Crystals that contain potassium: volume per atom and density

The table below lists the volume per atom and density of 15 crystals that contain potassium, calculated with PET-OMAD-S in UPET 0.3.1. The column for mean atomic mass requires no calculation of the kind described above. It is determined by the formula.

| crystal | structure | volume per atom (Å³) | density (g/cm³) | mean atomic mass (u) |
|---|---|---|---|---|
| KHF2 | I4/mcm | 13.4 | 2.43 | 20 |
| K3NaH4S4 | P1 | 27.7 | 1.36 | 23 |
| K3NbO8 | I-42m | 15.0 | 3.13 | 28 |
| CsKSiF6 | F-43m | 17.5 | 3.32 | 35 |
| K2PbClF6 | Fm-3m | 21.1 | 3.42 | 43 |
| K2BrF | P4/mmm | 28.8 | 2.55 | 44 |
| K4SeS | P4/mmm | 34.8 | 2.13 | 45 |
| KNbS3 | Amm2 | 23.0 | 3.29 | 46 |
| KAgO | I4/mmm | 21.6 | 4.18 | 54 |
| Cs3KPd2Cl8 | Fmmm | 34.2 | 3.24 | 67 |
| KLi3I4 | Pm-3m | 31.3 | 3.76 | 71 |
| KAg | P4/mmm | 31.7 | 3.84 | 73 |
| KNaAl2Te4 | I422 | 29.6 | 4.39 | 78 |
| K2PtBr6 | P4/mnc | 29.8 | 4.67 | 84 |
| CsKIBr | P4mm | 46.2 | 3.41 | 95 |

On the whole, the volume per atom is larger where the mean atomic mass is higher, though the tendency is not strict. KNaAl2Te4 and K4SeS run against this tendency. KNaAl2Te4 has the higher mean atomic mass of the two (78 u against 45 u), yet its volume per atom is smaller (29.6 Å³ against 34.8 Å³). CsKIBr shows the largest volume per atom, 46.2 Å³, whereas KHF2 shows the smallest, 13.4 Å³. Averaged over the 3 crystals that contain bromine, the volume per atom is 34.9 Å³. For the others the average is 25.1 Å³.